# Crystals of three elements: effective electron mass and minimum direct gap

Calculated with vdW-DF in SIESTA, the effective electron mass and minimum direct gap of 8 crystals of three elements are summarized in the following table. Each structure had been relaxed with PBE before the present calculations. The column of mean atomic masses follows from the composition alone and required no calculation.

\begin{tabular}{lrrrr}
\hline
crystal & structure & electron mass (mₑ) & minimum direct gap (eV) & mean atomic mass (u) \\
\hline
YAl3O6 & C2/m & 0.408 & 4.747 & 26.58 \\
AlGa4As5 & Cm & 0.032 & 0.514 & 68.05 \\
PbZrO3 & Amm2 & 0.373 & 3.063 & 69.28 \\
MgZn2O3 & Imm2 & 0.251 & 1.819 & 33.84 \\
Hf3GeO8 & P-43m & 1.557 & 4.396 & 61.34 \\
Al3InO6 & Cm & 0.364 & 2.754 & 29.18 \\
ScNbO4 & P2\_1/c & 0.796 & 2.314 & 33.64 \\
Ga2AsP & Cm & 0.059 & 0.857 & 61.34 \\
\hline
\end{tabular}

Crystals with a larger effective electron mass tend to have a larger minimum direct gap as well. Exceptions do occur. ScNbO4 has a larger effective electron mass than PbZrO3 (0.796 mₑ against 0.373 mₑ), yet its minimum direct gap is smaller (2.314 eV against 3.063 eV). Hf3GeO8 shows the largest effective electron mass in the set, 1.557 mₑ, and AlGa4As5 the smallest, 0.032 mₑ.